Density and mean nearest-neighbour distance for a set of crystals that contain cadmium

For 11 crystals that contain cadmium, the density and mean nearest-neighbour distance were computed with PBEsol, using VASP. The results are given in the table. Keep in mind that the mean atomic mass is taken from the formula and is not an outcome of the calculations.

\begin{tabular}{lrrr}
\hline
crystal & density (g/cm³) & mean nearest-neighbour distance (Å) & mean atomic mass (u) \\
\hline
MgCdCuO3 (P3m1) & 5.3 & 2.013 & 41.38 \\
Cd2Ru2O7 (Fd-3m) & 7.0 & 1.988 & 49.00 \\
Zn4CdS5 (I-4m2) & 4.4 & 2.344 & 53.42 \\
TiCdAg2O4 (P-3m1) & 6.8 & 2.031 & 55.00 \\
CdPb3F8 (Pm-3m) & 7.7 & 2.425 & 73.83 \\
CaCdGe (P-62m) & 5.6 & 2.861 & 75.04 \\
ZnCd (Fd-3m) & 8.1 & 2.869 & 88.89 \\
Cd2PbSeS2 (P3m1) & 5.6 & 2.608 & 95.85 \\
MgCd5 (P-62m) & 7.9 & 3.003 & 97.73 \\
Cd3HgSe4 (P-43m) & 6.2 & 2.640 & 106.71 \\
CdHg2SnTe4 (Pmmm) & 8.5 & 3.018 & 142.84 \\
\hline
\end{tabular}

Looking at the mean nearest-neighbour distance column, the largest value is 3.018 Å for CdHg2SnTe4 and the smallest is 1.988 Å for Cd2Ru2O7. Crystals with a higher mean atomic mass mostly have a larger mean nearest-neighbour distance as well, though this is a tendency and not a strict rule. Compare Cd2PbSeS2 with CaCdGe. Although Cd2PbSeS2 has the higher mean atomic mass (95.85 u versus 75.04 u), its mean nearest-neighbour distance of 2.608 Å is smaller than the 2.861 Å of CaCdGe. Cd3HgSe4 and ZnCd do not follow the tendency either. Although the mean atomic mass of Cd3HgSe4 is higher (106.71 u versus 88.89 u), Cd3HgSe4 has a mean nearest-neighbour distance that is smaller than that of ZnCd, 2.640 Å versus 2.869 Å.